# Surface energy, mean nearest-neighbour distance and net spin moment per atom for a set of films with (100) faces

The table lists 14 films with (100) faces with their surface energy, mean nearest-neighbour distance and net spin moment per atom, all calculated with PBEsol in GPAW 26.7.0.

```json
[
  {"crystal": "CrO2(100)", "crystal structure": "P4_2/mnm", "film": "4.4 Å", "surface energy (J/m²)": 1.1, "mean nearest-neighbour distance (Å)": 1.782, "net moment per atom (μB)": 0.7},
  {"crystal": "VO2(100)", "crystal structure": "P4_2/mnm", "film": "4.5 Å", "surface energy (J/m²)": 0.8, "mean nearest-neighbour distance (Å)": 1.791, "net moment per atom (μB)": 0.3},
  {"crystal": "AlFeF5(100)", "crystal structure": "Immm", "film": "3.6 Å", "surface energy (J/m²)": 0.5, "mean nearest-neighbour distance (Å)": 1.797, "net moment per atom (μB)": 0.6},
  {"crystal": "VMnSi2(100)", "crystal structure": "P2_1", "film": "4.6 Å", "surface energy (J/m²)": 2.3, "mean nearest-neighbour distance (Å)": 2.222, "net moment per atom (μB)": 0.0},
  {"crystal": "Ni2Cu3(100)", "crystal structure": "C2/m", "film": "3.6 Å", "surface energy (J/m²)": 2.2, "mean nearest-neighbour distance (Å)": 2.381, "net moment per atom (μB)": 0.2},
  {"crystal": "FeNi(100)", "crystal structure": "P4/nmm", "film": "7.3 Å", "surface energy (J/m²)": 2.8, "mean nearest-neighbour distance (Å)": 2.389, "net moment per atom (μB)": 1.7},
  {"crystal": "Mn2As(100)", "crystal structure": "P4/nmm", "film": "5.3 Å", "surface energy (J/m²)": 1.7, "mean nearest-neighbour distance (Å)": 2.408, "net moment per atom (μB)": 1.9},
  {"crystal": "TiVNiGe(100)", "crystal structure": "Pmn2_1", "film": "6.3 Å", "surface energy (J/m²)": 2.0, "mean nearest-neighbour distance (Å)": 2.467, "net moment per atom (μB)": 0.3},
  {"crystal": "MnAlGe(100)", "crystal structure": "P4/nmm", "film": "3.8 Å", "surface energy (J/m²)": 1.7, "mean nearest-neighbour distance (Å)": 2.492, "net moment per atom (μB)": 1.0},
  {"crystal": "CeCu2Ge2(100)", "crystal structure": "I4/mmm", "film": "4.1 Å", "surface energy (J/m²)": 1.5, "mean nearest-neighbour distance (Å)": 2.521, "net moment per atom (μB)": 0.2},
  {"crystal": "TaMnGe4(100)", "crystal structure": "C2/m", "film": "12.4 Å", "surface energy (J/m²)": 1.2, "mean nearest-neighbour distance (Å)": 2.596, "net moment per atom (μB)": 0.3},
  {"crystal": "MnCu2Sn(100)", "crystal structure": "Ama2", "film": "8.5 Å", "surface energy (J/m²)": 1.2, "mean nearest-neighbour distance (Å)": 2.606, "net moment per atom (μB)": 0.8},
  {"crystal": "Tl2NiSnTe4(100)", "crystal structure": "I-42m", "film": "12.5 Å", "surface energy (J/m²)": 0.3, "mean nearest-neighbour distance (Å)": 2.735, "net moment per atom (μB)": 0.1},
  {"crystal": "Mn2Au5(100)", "crystal structure": "C2/m", "film": "13.5 Å", "surface energy (J/m²)": 1.5, "mean nearest-neighbour distance (Å)": 2.748, "net moment per atom (μB)": 1.2}
]
```

Knowing the net spin moment per atom of a crystal in this set says little about its surface energy. The mean net spin moment per atom is 0.2 μB for the 3 crystals that contain vanadium and 0.8 μB for those that do not. The net spin moment per atom ranges from 0.0 μB for VMnSi2(100) up to 1.9 μB for Mn2As(100).